Sheets that contain tellurium: interlayer binding energy and electron affinity

Quantum ESPRESSO 7.5 was used with PBE+D3(BJ) to calculate the interlayer binding energy and electron affinity of the 7 sheets that contain tellurium tabulated below.

| crystal | form | binding energy of the two layers (J/m²) | electron affinity (eV) |
|---|---|---|---|
| Bi2TeSe2 | turned 180°, Se over Te | 0.3813 | 4.72 |
| Bi2Te2Se | turned 180°, Te over Te | 0.2322 | 4.45 |
| Bi2Te3 | turned 180°, Te over Te | 0.2259 | 4.28 |
| BiSbTe3 | turned 180°, Te over Sb | 0.4372 | 4.27 |
| Sb2Te3 | parallel, Te over Sb | 0.3981 | 4.17 |
| GaTe | turned 180°, Te over a hollow | 0.3188 | 3.96 |
| InTe | turned 180°, Te over Te | 0.1764 | 3.93 |

Sorting by electron affinity does not bring the values of interlayer binding energy into any recognisable order. GaTe (3.96 eV) and InTe (3.93 eV) are almost matched in electron affinity, yet their interlayer binding energy differs noticeably, at 0.3188 J/m² and 0.1764 J/m² respectively.